Band gaps for a set of crystals that contain indium

The following table contains calculated values of the band gaps for 15 crystals that contain indium. The calculations were carried out in GPAW 26.7.0 with r2SCAN. Prior to these calculations, all structures were relaxed with rev-vdW-DF2. Unlike the other columns, the mean atomic mass was not calculated but derived from the formula.

| crystal | band gap (eV) | mean atomic mass (u) |
|---|---|---|
| YInGe2Te5 (P3m1) | 0.275 | 109.7 |
| CaInH2N (P-6m2) | 0.808 | 34.2 |
| GaInBr2Cl2 (C2/m) | 2.123 | 69.2 |
| InBN2 (P-6m2) | 0.000 | 38.4 |
| In2ICl (Amm2) | 1.206 | 98.0 |
| InB2P3 (Cmcm) | 0.000 | 38.2 |
| In2PI (P-6m2) | 0.968 | 96.9 |
| In2PCl (P-6m2) | 0.900 | 74.0 |
| AlInTeSe (P3m1) | 0.803 | 87.1 |
| In2B2PN3 (Pmm2) | 0.000 | 40.5 |
| InBN2 (P-62m) | 1.431 | 38.4 |
| GaInTeSe (P3m1) | 0.389 | 97.8 |
| InB5As6 (Amm2) | 0.000 | 51.5 |
| InFeTeSe (P3m1) | 0.000 | 94.3 |
| InGeBi3Te7 (P3m1) | 0.174 | 142.3 |

Although the mean atomic mass of InB2P3 (38.2 u) is close to that of InBN2 (P-62m) (38.4 u), their band gap differs clearly: 0.000 eV against 1.431 eV. No consistent connection is found between the mean atomic mass and the band gap of the crystals listed. The 3 crystals that contain chlorine have a mean band gap of 1.410 eV, the others one of 0.404 eV.